**Computed volume per atom and birefringence for crystals that contain gallium**

The table gives the volume per atom and birefringence calculated for 19 crystals that contain gallium. The calculations were performed with VASP at the LDA level.

```
crystal      structure  volume per atom (Å³)  birefringence, extraordinary less ordinary index
Ga2O3             R-3c                   9.5                                            -0.032
GaP        zinc blende                  19.6                                             0.000
AlGa2N3           P3m1                  10.8                                            -0.005
LuGaO3             R3c                  10.8                                            -0.050
GaAgO2        P6_3/mmc                  11.6                                            -0.209
GaN          NiAs type                   9.4                                             0.121
GaPO4           P3_121                  12.3                                             0.020
La2AlGaO6          R-3                  11.0                                            -0.039
AlGaIn2O6           R3                  10.6                                            -0.068
GaAl3N4          P-43m                  10.5                                             0.000
GaAlN2            P3m1                  10.7                                             0.036
GaN        zinc blende                  11.1                                             0.000
AlGaO3             R3c                   8.9                                            -0.029
AlGa2InO6           R3                   9.8                                            -0.029
LiGaO2        P6_3/mmc                  10.5                                            -0.209
GaN           wurtzite                  11.1                                             0.038
GaN          rock salt                   9.2                                             0.000
Al5GaN6           P31m                  10.4                                             0.046
Sc2AlGaO6        P-6m2                  10.4                                            -0.068
```

For the 10 crystals that contain oxygen, the birefringence averages -0.071, against 0.026 for all other entries. When the volume per atom is compared with the birefringence, no clear pattern emerges.